### Calculated band gap and volume per atom of crystals that contain oxygen

Below are band gap and volume per atom of 14 crystals that contain oxygen, all computed with PBEsol in VASP 6.6.1.

```
crystal             band gap (eV)  volume per atom (Å³)
TiSnO4 (R-3m)                1.54                 10.07
SrMnO3 (I4/mcm)              0.42                 10.75
CaTi2GeO6 (Fm-3m)            1.95                 11.34
KLaRu2O6 (Amm2)              0.00                 12.01
HfVIr2O8 (C222)              0.00                 12.15
SiO2 (Pnma)                  5.35                 12.41
NaScSn2O6 (P4/mmm)           1.50                 12.61
Sr3HfTa2O9 (Cmmm)            0.00                 13.25
Sr2TaInO6 (I4/m)             4.17                 13.36
Sr4MgTi3O10 (Cm)             0.00                 14.20
MgZr2PbO6 (Pmm2)             2.73                 14.22
FePO4 (P6_422)               1.00                 16.06
SrYTiB2O7 (R3)               0.00                 16.75
TiSnO4 (P6_3mc)              3.89                 26.57
```

Of all entries, TiSnO4 (P6_3mc) has the largest volume per atom (26.57 Å³) and TiSnO4 (R-3m) the smallest (10.07 Å³). Volume per atom and band gap are not clearly related in these data. With almost equal volumes per atom, 13.25 Å³ and 13.36 Å³, Sr3HfTa2O9 and Sr2TaInO6 still differ clearly in band gap: 0.00 eV against 4.17 eV.